The following table reports the distance to the site's neighbours and change in volume per atom of 12 point defects in crystals that contain indium. All values were computed at the PET-OMAD-S level with UPET 0.3.1.

| crystal | crystal structure | defect | mean distance to neighbours (Å) | change in volume (%) |
|---|---|---|---|---|
| Y3Sc2InN6 | P2/m | Sr-doped, cell of 24 atoms | 2.519 | 4.171 |
| YSc2In2N5 | R-3m | 20% C | 2.394 | 2.385 |
| Ga4In2AsP5 | Pm | 10% Ge | 2.423 | 1.101 |
| InCuO2 | R-3m | 25% Sn | 2.132 | 0.780 |
| InP | zinc blende | 12.5% Sn | 2.553 | 0.553 |
| In4As3P | P-42m | S-doped, +1.6% biaxial strain in the (001) plane, cell of 32 atoms | 2.687 | 0.293 |
| YInN2 | P-3m1 | 5.56% O | 2.427 | 0.228 |
| Ta6In5 | P6_3/mmc | Pb-doped, cell of 44 atoms | 2.979 | 0.220 |
| InAuO2 | R-3m | 7.14% N | 2.097 | -0.058 |
| ZrTiInN | P-6m2 | Cd-doped, cell of 32 atoms | 3.064 | -0.115 |
| Ga4InSb5 | Cm | 8.33% Zn | 2.621 | -0.397 |
| AlGaIn2O6 | R3 | Si-doped, cell of 40 atoms | 1.831 | -0.831 |

Of all entries, Cd-doped ZrTiInN shows the largest distance to the site's neighbours, 3.064 Å, and Si-doped AlGaIn2O6 the smallest, 1.831 Å. Within this set, the change in volume per atom does not vary in any consistent way with the distance to the site's neighbours. Despite a similar distance to the site's neighbours, 2.394 Å for YSc2In2N5 with 20% C and 2.427 Å for YInN2 with 5.56% O, the two crystals differ considerably in change in volume per atom: 2.385 % and 0.228 %.